Below you'll find 13 films with (10-10) faces with their work function and density of states near the Fermi level. These are calculated values. The method was PBE, run in SIESTA.

```
crystal          crystal structure                     film  work function (eV)  DOS within 0.2 eV of the Fermi level (states/eV per atom)
Ta2NbC3(10-10)               P-3m1                    8.2 Å                 4.0                                                        0.3
SiC(10-10)               NiAs type                   12.5 Å                 5.8                                                        0.4
ZrTiN2(10-10)                 R-3m                    4.5 Å                 3.4                                                        0.4
AuSn(10-10)              NiAs type                   15.3 Å                 4.0                                                        0.4
Nb2CO(10-10)                  R-3m                    3.7 Å                 3.6                                                        0.5
InCuAuSn(10-10)                  –   7 Å, In at the surface                 3.6                                                        0.5
CoGe2(10-10)             CdI2 type                   13.1 Å                 4.2                                                        0.6
CoNiTe4(10-10)               P-3m1                   10.0 Å                 4.6                                                        0.7
LiAuSn(10-10)             P6_3/mmc                    4.1 Å                 4.0                                                        0.8
CuPt(10-10)                   R-3m                    6.3 Å                 5.1                                                        0.8
FeGe(10-10)                 P6/mmm                   15.8 Å                 4.3                                                        0.8
BaCaMg4(10-10)                   –  11 Å, Ba at the surface                 1.2                                                        0.9
FeNi(10-10)                   R-3m                    4.4 Å                 4.3                                                        1.2
```

FeNi(10-10) has the highest density of states near the Fermi level in the table, at 1.2 states/eV per atom. Ta2NbC3(10-10) has the lowest, at 0.3 states/eV per atom. There is no clear link between density of states near the Fermi level and work function among these crystals.